Crystals that contain titanium: formation energy, effective electron mass and effective hole mass

The table lists the formation energy, effective electron mass and effective hole mass of 7 crystals that contain titanium, calculated with PBE in CP2K. Unlike the other columns, the mean atomic mass is fixed by the formula alone.

```
crystal         structure  mean atomic mass (u)  formation energy (eV/atom)  electron mass (mₑ)  hole mass (mₑ)
TiSnPb2O6            P4mm                    68                     -1.7826                 0.5           0.598
HfTiW2N4O4             Cm                    60                     -1.7159                 0.6           2.261
Sr2TiPbO6           Fm-3m                    53                     -2.3569                 0.4           1.224
Hf4TiSiGeSnO16       Pmmm                    52                     -2.8055                 1.2           1.850
Ti2Sn3O10            Cmmm                    41                     -2.0216                 0.7           1.944
SrTiAl2O6          P4/mmm                    29                     -2.6056                 0.9           0.623
TiSiO4            P-42_1m                    23                     -2.7561                 2.2           1.932
```

Of all entries, TiSiO4 has the largest effective electron mass (2.2 mₑ) and Sr2TiPbO6 the smallest effective electron mass (0.4 mₑ). The effective electron mass and the mean atomic mass tend to move in opposite directions: a larger effective electron mass usually comes with a lower mean atomic mass. The tendency does not hold for TiSnPb2O6 and Sr2TiPbO6. Although TiSnPb2O6 has a larger effective electron mass (0.5 mₑ against 0.4 mₑ), its mean atomic mass of 68 u is higher than the 53 u of Sr2TiPbO6.